## Computed gap between filled and empty levels and maximum atomic spin moment for cobalt-doped crystals

This table gives the gap between filled and empty levels and maximum atomic spin moment of 9 cobalt-doped crystals. All values were calculated with PBEsol using VASP 6.6.1.

| crystal | crystal structure | defect | gap between filled and empty levels (eV) | max. spin moment of an atom (μB) |
|---|---|---|---|---|
| RuP4 | P-1 | Co-doped, cell of 30 atoms | 0.04 | 0.551 |
| FeSi | P2_13 | Co-doped, cell of 32 atoms | 0.00 | 0.286 |
| OsAs2 | Pnnm | Co-doped, +0.5% biaxial strain in the (010) plane, cell of 24 atoms | 0.00 | 0.653 |
| FeBO3 | R-3c | Co-doped, cell of 40 atoms | 0.34 | 3.836 |
| CrBO3 | R-3c | Co-doped, cell of 40 atoms | 0.59 | 2.826 |
| LiNO3 | R-3c | Co-doped, cell of 40 atoms | 0.61 | 1.966 |
| TaCu3S4 | P-43m | Co-doped, cell of 32 atoms | 0.32 | 1.544 |
| Cu2ZnSnS4 | I-4 | Co-doped, cell of 32 atoms | 0.00 | 1.629 |
| NaCrS2 | R-3m | Co-doped, cell of 28 atoms | 0.82 | 2.860 |

There is a general tendency for the gap between filled and empty levels to be larger when the maximum atomic spin moment is larger. This does not hold for Co-doped FeBO3 and Co-doped LiNO3. Although the maximum atomic spin moment of Co-doped FeBO3 is larger (3.836 μB compared with 1.966 μB), its gap between filled and empty levels of 0.34 eV is smaller than the 0.61 eV of Co-doped LiNO3. Co-doped FeBO3 has the largest maximum atomic spin moment in the table, at 3.836 μB, while the smallest maximum atomic spin moment, 0.286 μB, belongs to Co-doped FeSi.